Here you will find calculated values of the maximum atomic spin moment, formation energy and lattice parameter a for 7 crystals of space group Imma. The calculations were done with PBE+U in VASP. The mean atomic mass in the table is not a result of the calculations. It follows directly from the chemical formula.

```
crystal	max. spin moment of an atom (μB)	formation energy (eV/atom)	a (Å)	mean atomic mass (u)
EuCo3Si2	6.7	-0.47	6.79	64.2
V2Pb2O7	0.0	-2.00	7.24	57.1
RbMnHgF6	3.8	-2.54	7.38	50.6
GaFe2O4	4.2	-1.84	5.95	35.1
K2MnCoF7	4.6	-2.80	7.75	29.6
K2MnFeF7	4.7	-2.96	7.77	29.3
Li2VCdF7	1.9	-2.93	7.35	28.2
```

The maximum atomic spin moment ranges from 0.0 μB for V2Pb2O7 to 6.7 μB for EuCo3Si2. There is no clear connection between the lattice parameter a and the maximum atomic spin moment among these crystals.